Here, 18 point defects in crystals that contain aluminium are listed with their defect formation energy and maximum shift of a host atom. Each value was computed with PET-MAD-S 1.6 in UPET.

| crystal | crystal structure | defect | defect formation energy (eV) | max. shift of a host atom (Å) |
|---|---|---|---|---|
| AlGa5As6 | Cm | Al-on-Ga antisite (site 3 of 5), cell of 24 atoms | -0.3 | 0.006 |
| Al3CoRhRu | Amm2 | Al vacancy (next to 6 Al, 2 Co, 2 Rh and 4 Ru), cell of 23 atoms | 4.2 | 0.045 |
| AlIr3 | Cu3Au type | Al-on-Ir antisite, cell of 32 atoms | 0.0 | 0.096 |
| AlGa3P4 | Pmm2 | P-on-Ga antisite (site 2 of 2), cell of 32 atoms | 2.5 | 0.098 |
| Al3GaSbAs3 | R3m | As-on-Ga antisite, cell of 32 atoms | 1.8 | 0.111 |
| Al4Cu4PdSn | Cm | Al-on-Cu antisite (next to 4 Al, 3 Cu, 1 Pd and 2 Sn), cell of 30 atoms | 0.6 | 0.140 |
| Al7Cu | Pmmm | B interstitial, cell of 33 atoms | 1.3 | 0.142 |
| Al5Ga2Sb2As5 | R3m | Sb-on-As antisite (site 5 of 5), cell of 42 atoms | 0.7 | 0.149 |
| Sc2Al3Pd3 | P-4m2 | Al-on-Pd antisite (next to 6 Al, 2 Pd and 4 Sc), cell of 32 atoms | 0.4 | 0.159 |
| Nb2AlC | P6_3/mmc | C interstitial, cell of 33 atoms | 0.6 | 0.185 |
| Mg14AlBi | P-6m2 | Mg vacancy (next to 2 Al and 10 Mg), cell of 31 atoms | 0.9 | 0.202 |
| MgAl2Ir | Heusler | Ir-on-Al antisite, cell of 32 atoms | 0.8 | 0.274 |
| Al3NiPt | Cm | N interstitial, −0.5% biaxial strain in the (11-20) plane, cell of 31 atoms | 0.1 | 0.297 |
| AlGaSbAs | R3m | Al vacancy, cell of 27 atoms | 3.4 | 0.318 |
| AlGaIn2Sb4 | R3m | Al vacancy, cell of 31 atoms | 2.6 | 0.466 |
| AlIn2Sb3 | P3m1 | F interstitial, cell of 25 atoms | -3.3 | 0.558 |
| AlCuIr | Pmmm | C interstitial, cell of 25 atoms | 0.9 | 1.095 |
| MgAl2Se2S2 | I4_1md | Al interstitial, cell of 29 atoms | 3.2 | 1.720 |

The defect formation energy ranges from -3.3 eV for the F interstitial in AlIn2Sb3 to 4.2 eV for the Al vacancy in Al3CoRhRu. Knowing the maximum shift of a host atom of a crystal in this table does not help much to guess its defect formation energy. We consider only neutral defects. Each energy assumes that atoms are exchanged with the pure elements.